For each of 8 crystals of space group P-3m1, the table gives the mean nearest-neighbour distance and density as calculated with PBEsol in VASP.

\begin{tabular}{lrr}
\hline
crystal & mean nearest-neighbour distance (Å) & density (g/cm³) \\
\hline
Na6BiP & 2.97 & 2.9 \\
Ca2AsF & 2.83 & 3.1 \\
MgAl2Ge2 & 2.59 & 3.8 \\
YSc5N6 & 2.26 & 4.7 \\
ZnIn2SnO4 & 2.07 & 6.2 \\
ZrAlMo4N6 & 2.13 & 8.2 \\
Ni2Cu7Sn2Sb & 2.57 & 9.4 \\
ZrRu5N6 & 2.12 & 9.6 \\
\hline
\end{tabular}

The mean nearest-neighbour distance is largest for Na6BiP (2.97 Å) and smallest for ZnIn2SnO4 (2.07 Å). Crystals with a larger mean nearest-neighbour distance mostly have a lower density.

Ni2Cu7Sn2Sb does not follow this: its mean nearest-neighbour distance is larger than that of ZnIn2SnO4 (2.57 Å against 2.07 Å), yet its density is higher (9.4 g/cm³ against 6.2 g/cm³). A pair with almost equal mean nearest-neighbour distance is MgAl2Ge2 and Ni2Cu7Sn2Sb, at 2.59 Å and 2.57 Å. Their density differs clearly, at 3.8 g/cm³ and 9.4 g/cm³.